Calculated values of density and volume per atom are tabulated for 15 crystals of space group I4_1md. The method is PBE and the program VASP 6.6.1. The mean atomic mass is fixed by the formula and is not an output of the calculations.

```
crystal,density (g/cm³),volume per atom (Å³),mean atomic mass (u)
NaCl,2.1,23.3,29.2
BeS,2.6,13.1,20.5
Na2Sb,2.6,35.7,55.9
BN,2.8,7.4,12.4
CaO,3.3,14.1,28.0
BAs,4.1,17.2,42.9
ZnO,4.4,15.5,40.7
Ti,4.5,17.6,47.9
PrScO,5.6,19.9,67.3
ZrB2,5.9,10.6,37.6
PbS,7.3,27.2,119.6
PbSe,7.8,30.3,143.1
NbAs,7.9,17.7,83.9
WSi2,8.1,16.5,80.0
TaAs,12.0,17.6,127.9
```

Of all the entries, TaAs has the highest density, at 12.0 g/cm³. The lowest is that of NaCl, at 2.1 g/cm³. On the whole, the density is higher where the mean atomic mass is higher. Na2Sb and ZrB2 go against this: Na2Sb has the higher mean atomic mass (55.9 u against 37.6 u), yet its density is lower (2.6 g/cm³ against 5.9 g/cm³). Density is mass per volume, and here the volume decides it: 35.7 Å³ per atom in Na2Sb against 10.6 Å³ in ZrB2. Hence Na2Sb is less dense despite its heavier atoms.